For 8 crystals that contain iron, the density of states near the Fermi level and degree of spin polarisation near the Fermi level were computed at the LAK level with VASP. The table gives the results. The crystal structures had been relaxed with PBEsol before these calculations. The mean atomic mass listed here is derived from the formula rather than calculated.

| crystal | DOS within 0.2 eV of the Fermi level (states/eV per atom) | degree of spin polarisation (%) | mean atomic mass (u) |
|---|---|---|---|
| Sc2AlFeO6 (C2/m) | 0.10 | 10 | 26.9 |
| TiFeO3 (R-3) | 0.18 | 100 | 30.3 |
| GaFe4Os2Sn (Amm2) | 0.42 | 22 | 99.0 |
| MnFe3NiPt (Pm) | 0.62 | 61 | 79.4 |
| La2AlFeO6 (Fm-3m) | 0.71 | 54 | 45.7 |
| HfFe2W (P4/mmm) | 0.75 | 15 | 118.5 |
| Fe3Pd2Re3 (Amm2) | 0.76 | 18 | 117.4 |
| FeNiSbI (P3m1) | 0.77 | 34 | 90.8 |

The density of states near the Fermi level is highest for FeNiSbI at 0.77 states/eV per atom and lowest for Sc2AlFeO6 at 0.10 states/eV per atom. In most pairs of crystals, the one with the higher mean atomic mass also has the higher density of states near the Fermi level. An exception appears between GaFe4Os2Sn (mean atomic mass 99.0 u, density of states near the Fermi level 0.42 states/eV per atom) and La2AlFeO6 (mean atomic mass 45.7 u, density of states near the Fermi level 0.71 states/eV per atom). The mean atomic mass is higher for GaFe4Os2Sn, but its density of states near the Fermi level is lower. Averaged over the 3 crystals that contain oxygen, the density of states near the Fermi level is 0.33 states/eV per atom. The remaining crystals average 0.66 states/eV per atom.

Calculations of this kind do not show whether all of these crystals can be made. Some exist only on paper.